Calculated values of ionisation energy, electron affinity and band gap are given below for 6 films with (010) faces. All were obtained with RPBE using Quantum ESPRESSO. The crystal structures were relaxed beforehand with PBE.

| crystal | crystal structure | film | ionisation energy (eV) | electron affinity (eV) | band gap (eV) |
|---|---|---|---|---|---|
| LiBC5(010) | Amm2 | 7.6 Å | 5.215 | 4.53 | 0.69 |
| TaNbSe3(010) | P2_1/m | 5.2 Å | 4.573 | 4.16 | 0.41 |
| Cs3RbAg2Au6Se6(010) | – | 11 Å, Ag at the surface | 4.456 | 3.36 | 1.09 |
| CsRbAu2Se2(010) | – | 11 Å, Rb at the surface | 3.911 | 2.30 | 1.61 |
| Lu2YSc3In3N9(010) | – | 7 Å, Lu at the surface | 3.888 | 2.64 | 1.25 |
| YScInN3(010) | – | 7 Å, Y at the surface | 3.733 | 2.47 | 1.26 |

The band gap is mostly smaller where the electron affinity is larger. Against this trend, the band gap of LiBC5(010) (0.69 eV) is larger than that of TaNbSe3(010) (0.41 eV), even though the electron affinity of LiBC5(010) (4.53 eV) is larger than that of TaNbSe3(010) (4.16 eV).